Using VASP, we computed the minimum direct gap, Grüneisen parameter and entropy at 298 K of 7 crystals of space group R-3m at the PBEsol level. The results are listed in the table.

| crystal | minimum direct gap (eV) | Grüneisen parameter at 300 K | entropy at 298 K (J/(K·mol of atoms)) |
|---|---|---|---|
| LiSbTe2 | 0.72 | 1.69 | 43.7 |
| Ba2BrN | 0.96 | 1.53 | 44.0 |
| NaInS2 | 2.00 | 1.45 | 32.2 |
| NaRhO2 | 1.37 | 1.37 | 17.7 |
| NaCoO2 | 0.92 | 1.37 | 15.1 |
| MgHgO2 | 2.33 | 1.25 | 23.2 |
| Ba2CuIO2 | 2.15 | 1.09 | 37.2 |

For the majority of entries, a crystal whose Grüneisen parameter is larger than that of another has a smaller minimum direct gap. This trend is not without exceptions. NaInS2 has a larger Grüneisen parameter than NaCoO2 (1.45 against 1.37), yet its minimum direct gap is larger (2.00 eV against 0.92 eV). With a minimum direct gap of 2.33 eV, MgHgO2 stands at the upper end of the range, while LiSbTe2, at 0.72 eV, marks the lower end.